**Crystals that contain magnesium: density, volume per atom and band gap**

The table lists the density, volume per atom and band gap of 10 crystals that contain magnesium, all calculated with PBEsol in VASP.

```
crystal               density (g/cm³)  volume per atom (Å³)  band gap (eV)
Mg5Se2S3 (I-4m2)                2.608                23.913            2.8
MgTa2O6 (Cmmm)                  7.753                11.475            2.5
Mg4Cd3O7 (Imm2)                 4.769                13.591            1.2
Mg2ZnCd2O5 (Cm)                 5.182                13.420            0.8
MgCu2SiTe4 (I-4)                5.251                27.269            0.5
MgZnCd3O5 (Cm)                  5.878                14.322            0.2
LiMgGa2Ge2 (P3m1)               4.867                17.965            0.0
MgTe2 (P6_3/mmc)                4.785                32.329            0.0
Mg3SiO (Imma)                   2.647                14.678            0.0
LiMg14MnO16 (P4/mmm)            3.678                 9.285            0.0
```

The volume per atom and the density appeared unrelated across the table. In these data, density equals the mean atomic mass in u over the volume per atom in Å³. Multiplying by 1.6605 gave the values in g/cm³. Of the crystals in the table, MgTa2O6 had the highest density, at 7.753 g/cm³, and Mg5Se2S3 the lowest, at 2.608 g/cm³. Not all of the crystals here are known to be makeable. Calculations of this kind did not decide this, and some exist only on paper.